Computed mean nearest-neighbour distance, minimum direct gap and effective hole mass across crystals that contain lead

Calculations with PBEsol in VASP 6.6.1 provided the mean nearest-neighbour distance, minimum direct gap and effective hole mass of 10 crystals that contain lead, which are summarized in the table below.

\begin{tabular}{lrrr}
\hline
crystal & mean nearest-neighbour distance (Å) & minimum direct gap (eV) & hole mass (mₑ) \\
\hline
SnPb5Te6 (C2/m) & 3.184 & 0.4 & 0.092 \\
CdPb3Te3Se (Amm2) & 2.915 & 0.5 & 0.092 \\
Hg3Pb2Te4Se (Imm2) & 2.811 & 0.6 & 0.739 \\
K2SnPbO3 (C2) & 2.295 & 1.2 & 0.232 \\
Pb3O4 (P4\_2/mbc) & 2.193 & 1.2 & 1.087 \\
PbS (P6\_3/mmc) & 2.855 & 1.3 & 0.258 \\
ZnPbS2 (P-4m2) & 2.471 & 1.5 & 0.562 \\
BaTi3Pb2O9 (Cmmm) & 2.127 & 1.8 & 0.620 \\
PbPS3 (P2\_1/c) & 2.219 & 2.3 & 0.909 \\
Pb2TeSeO6 (Pm) & 1.944 & 2.5 & 1.120 \\
\hline
\end{tabular}

There is a general tendency for the effective hole mass to be smaller in crystals whose mean nearest-neighbour distance is larger. Not every pair follows the rule. For Hg3Pb2Te4Se the mean nearest-neighbour distance is 2.811 Å and for K2SnPbO3 it is 2.295 Å, yet the effective hole mass of Hg3Pb2Te4Se (0.739 mₑ) is larger than that of K2SnPbO3 (0.232 mₑ). The largest mean nearest-neighbour distance in the table belongs to SnPb5Te6, at 3.184 Å, and the smallest to Pb2TeSeO6, at 1.944 Å.